For 9 point defects in crystals that contain germanium, the table gives the distance to the site's neighbours and change in volume per atom as SevenNet-0 calculations in SevenNet yield them.

```
crystal    crystal structure                                          defect  mean distance to neighbours (Å)  change in volume (%)
SiGe                    C2/m  25% N, −1% biaxial strain in the (11-20) plane                            2.253                  -7.0
Ge                   diamond                                         6.25% P                            2.438                  -1.4
CeLuMgGe2               Cmmm                                        12.5% Si                            2.940                  -0.8
SiGe7                   P3m1                       P-doped, cell of 32 atoms                            2.435                  -0.6
Si2Ge                   C2/m                                        12.5% Ga                            2.433                   0.2
SiGeO4                  Cmmm  6.25% N, +2% biaxial strain in the (001) plane                            1.890                   0.5
SiGe2PbO8                 C2                                         12.5% N                            1.871                   1.3
KAlGeO4                 P31c                      Bi-doped, cell of 42 atoms                            2.132                   2.3
Si5GeN8                 R-3m                      Sn-doped, cell of 28 atoms                            2.094                   4.9
```

Crystals with a larger change in volume per atom tend to have a smaller distance to the site's neighbours. One exception involves CeLuMgGe2 with 12.5% Si and SiGe with 25% N. Although CeLuMgGe2 with 12.5% Si has the larger change in volume per atom, with -0.8 % against -7.0 %, its distance to the site's neighbours of 2.940 Å is larger than that of SiGe with 25% N, 2.253 Å. SiGe with 25% N has the smallest change in volume per atom of the set and Sn-doped Si5GeN8 the largest, with -7.0 % and 4.9 %.